## Mean nearest-neighbour distance, minimum direct gap and interlayer binding energy across a set of sheets that contain sulfur

The table below lists the mean nearest-neighbour distance, minimum direct gap and interlayer binding energy of 7 sheets that contain sulfur, all calculated with rev-vdW-DF2 in VASP 6.6.1.

\begin{tabular}{lrrrr}
\hline
crystal & form & mean nearest-neighbour distance (Å) & minimum direct gap (eV) & binding energy of the two layers (J/m²) \\
\hline
Ge2Sb2S5 & turned 180°, S over a deeper S & 2.6865 & 0.5 & 0.3041 \\
WTeS & parallel, S over W & 2.5336 & 0.5 & 0.3862 \\
SnBiSbS4 & turned 180°, S over a deeper S & 2.7838 & 0.6 & 0.2965 \\
Bi2S3 & parallel, S over a deeper S & 2.7906 & 0.7 & 0.2897 \\
GaInS2 & turned 180°, S over In & 2.4501 & 1.4 & 0.2534 \\
WS2 & turned 180°, S over S & 2.4154 & 1.9 & 0.2384 \\
GaS & turned 180°, S over a hollow & 2.3482 & 2.1 & 0.2541 \\
\hline
\end{tabular}

In most cases, the crystal with the higher interlayer binding energy has the smaller minimum direct gap. GaS and GaInS2 go against this. The interlayer binding energy is higher for GaS (0.2541 J/m²) than for GaInS2 (0.2534 J/m²), whereas the minimum direct gap of GaS, 2.1 eV, is larger than that of GaInS2, 1.4 eV. GaInS2 (0.2534 J/m²) and GaS (0.2541 J/m²) are close in interlayer binding energy, yet they stand well apart in minimum direct gap, at 1.4 eV and 2.1 eV.